We look at 9 gallium-doped crystals in this table. The columns hold the change in volume per atom and substitution energy. Every value was calculated with GPAW using PBEsol.

<table>
<tr><th>crystal</th><th>crystal structure</th><th>defect</th><th>change in volume (%)</th><th>substitution energy (eV)</th></tr>
<tr><td>SrPd2Ge2</td><td>I4/mmm</td><td>Ga-doped, cell of 25 atoms</td><td>0.2</td><td>0.0</td></tr>
<tr><td>Si4Ge3C</td><td>R3m</td><td>Ga-doped, +3% biaxial strain in the (111) plane, cell of 32 atoms</td><td>0.5</td><td>0.2</td></tr>
<tr><td>SiGe2</td><td>C2/m</td><td>Ga-doped, +0.5% biaxial strain in the (001) plane, cell of 36 atoms</td><td>-0.1</td><td>0.2</td></tr>
<tr><td>Si11Ge5</td><td>Pm</td><td>Ga-doped, cell of 32 atoms</td><td>0.1</td><td>0.4</td></tr>
<tr><td>SiGe2C</td><td>P-4m2</td><td>Ga-doped, cell of 32 atoms</td><td>0.2</td><td>0.4</td></tr>
<tr><td>Si5Ge2</td><td>R3m</td><td>Ga-doped, cell of 42 atoms</td><td>0.4</td><td>0.5</td></tr>
<tr><td>Si14GeSn</td><td>P-42m</td><td>Ga-doped, cell of 32 atoms</td><td>0.5</td><td>0.5</td></tr>
<tr><td>HgZnTe2</td><td>P6_3mc</td><td>Ga-doped, cell of 32 atoms</td><td>1.2</td><td>0.8</td></tr>
<tr><td>TiSiC2</td><td>P6_3mc</td><td>Ga-doped, cell of 32 atoms</td><td>0.8</td><td>2.2</td></tr>
</table>

There is a trend here. As the substitution energy goes up, the change in volume per atom tends to go up too. Expect some exceptions. Here is a case that breaks the rule. Ga-doped Si11Ge5 has a substitution energy of 0.4 eV, Ga-doped Si4Ge3C one of 0.2 eV. So the substitution energy is higher for Ga-doped Si11Ge5. Its change in volume per atom is 0.1 %, though, and that is smaller than 0.5 % for Ga-doped Si4Ge3C. In this set, Ga-doped HgZnTe2 has the largest change in volume per atom: 1.2 %. Ga-doped SiGe2 lies at the other end, with -0.1 %.